## Crystals of four elements: formation energy and density

Calculated quantities: formation energy and density. Set: 9 crystals of four elements. Method: rVV10. Program: the unnamed code. The column for mean atomic mass is derived from the composition alone.

| crystal | mean atomic mass (u) | formation energy (eV/atom) | density (g/cm³) |
|---|---|---|---|
| TaNbPdSe6 (Cm) | 94.90 | -0.64 | 6.848 |
| AlGaSbN (P3m1) | 58.12 | -0.09 | 4.892 |
| In2B4AsN5 (Cm) | 34.82 | -0.40 | 3.854 |
| Pt2Si3Sn2C3 (P3m1) | 74.79 | 0.10 | 8.015 |
| GeSnPb2F8 (P4mm) | 63.14 | -2.41 | 6.651 |
| Ge2Sn2TeS5 (P2_1) | 67.06 | -0.42 | 4.061 |
| Ge3SnSe2S2 (Pm) | 69.83 | -0.39 | 4.733 |
| Ba3Ti2SnO9 (Cmm2) | 51.36 | -3.03 | 6.174 |
| Ta3WTe3Se5 (P3m1) | 125.36 | -0.45 | 8.525 |

The data show a tendency for a higher density to go with a higher mean atomic mass. The tendency does not hold for Ba3Ti2SnO9 compared with Ge2Sn2TeS5. Although the density of Ba3Ti2SnO9 is higher (6.174 g/cm³ against 4.061 g/cm³), its mean atomic mass, 51.36 u, is lower than the 67.06 u of Ge2Sn2TeS5. Ge2Sn2TeS5 is less dense than Ba3Ti2SnO9 although its atoms are heavier. The reason is the larger volume per atom of Ge2Sn2TeS5: 27.42 Å³ against 13.81 Å³. Since density is mean atomic mass divided by volume per atom, the larger volume more than offsets the higher mass. The highest density in the table belongs to Ta3WTe3Se5 (8.525 g/cm³), the lowest to In2B4AsN5 (3.854 g/cm³).